Table of band gap and lattice parameter b for 8 crystals of space group P2 that contain oxygen. The calculations were done in VASP with PBE.

| crystal | band gap (eV) | b (Å) |
|---|---|---|
| CdW2SnO8 | 1.50 | 6.183 |
| CdCuW2O8 | 0.00 | 6.036 |
| MgHgW2O8 | 2.40 | 5.935 |
| MgCdW2O8 | 3.09 | 5.892 |
| MgZnW2O8 | 3.06 | 5.780 |
| Fe2WMoO8 | 0.00 | 5.716 |
| ZrTi3O8 | 2.66 | 5.634 |
| Hf2WSiO8 | 0.00 | 5.511 |

Swapping one element for the next one down its group doesn't change the band gap consistently: MgZnW2O8 3.06 eV, MgCdW2O8 3.09 eV, MgHgW2O8 2.40 eV. In this table, lattice parameter b and band gap don't show any clear relation. If we group the 3 crystals that contain magnesium on their own, their band gap averages 2.85 eV. The others average 0.83 eV.